# Calculated densities of states near the Fermi level of crystals that contain silicon

I've put the densities of states near the Fermi level of 11 crystals that contain silicon into the table below. The figures come from PBE calculations run in Quantum ESPRESSO 7.5. The structures had already been relaxed with r2SCAN before any of these calculations. The mean atomic masses come straight from the chemical formulae rather than from the calculations.

| crystal | structure | DOS within 0.2 eV of the Fermi level (states/eV per atom) | mean atomic mass (u) |
|---|---|---|---|
| NbSiC2 | P6_3mc | 0.44 | 36.3 |
| MoSiC2 | P6_3mc | 0.34 | 37.0 |
| TiTaVSi6 | P2 | 0.29 | 49.8 |
| Ti3NbSi2Ge2 | Pmmm | 0.61 | 54.7 |
| WSiC2 | P6_3mc | 0.35 | 59.0 |
| ZrHfTi2Si4 | Pmm2 | 0.45 | 59.7 |
| Si2Ge3Pb2C | Pm | 0.13 | 87.6 |
| PdPtSiGe | P2_1/m | 0.27 | 100.6 |
| TaNbSi | Ima2 | 0.62 | 100.6 |
| SiSn2Pb | R3m | 0.12 | 118.2 |
| Hf3Si2 | P4/mbm | 0.69 | 118.3 |

Comparing density of states near the Fermi level with mean atomic mass across these crystals, I find no recognisable pattern. The 3 crystals that contain niobium have a mean density of states near the Fermi level of 0.56 states/eV per atom, compared with 0.33 states/eV per atom for the rest.